# Table of linear thermal expansion coefficient at 300 K, entropy at 298 K and bulk modulus for a set of crystals that contain silicon

Listed below are the linear thermal expansion coefficient at 300 K, entropy at 298 K and bulk modulus of 13 crystals that contain silicon. All values are calculated, with PET-OMAD-S as the method and UPET as the program.

| crystal | structure | linear thermal expansion at 300 K (×10⁻⁶/K) | entropy at 298 K (J/(K·mol of atoms)) | bulk modulus (GPa) |
|---|---|---|---|---|
| NaAlSi | P4/nmm | 21.1 | 28.64 | 38 |
| Mg4SiGe | P4/mmm | 15.6 | 28.14 | 51 |
| LaCo2Si2 | I4/mmm | 13.8 | 25.70 | 126 |
| CaIrSi3 | I4mm | 13.0 | 27.98 | 109 |
| ZrSiO | P4/nmm | 10.9 | 21.01 | 176 |
| ScZrNi4Si4 | Cmmm | 10.4 | 24.60 | 159 |
| TiPdSi | Pnma | 9.0 | 25.65 | 166 |
| ZrFe2Si2 | I4/mmm | 8.0 | 23.44 | 182 |
| HfWSi | Pnma | 6.6 | 28.98 | 193 |
| TiSi3O8 | Pmmm | 5.0 | 10.81 | 268 |
| Zr2SiGeO8 | I-4 | 4.9 | 14.88 | 225 |
| SiGe2Sn | P-4m2 | 4.5 | 33.74 | 60 |
| SiGe | R-3m | 4.4 | 25.97 | 76 |

Where the bulk modulus is higher, the entropy at 298 K is usually lower. This does not hold for HfWSi and LaCo2Si2. The bulk modulus is 193 GPa for HfWSi and 126 GPa for LaCo2Si2, while the entropy at 298 K is 28.98 J/(K·mol of atoms) and 25.70 J/(K·mol of atoms), so the entropy at 298 K of HfWSi is higher.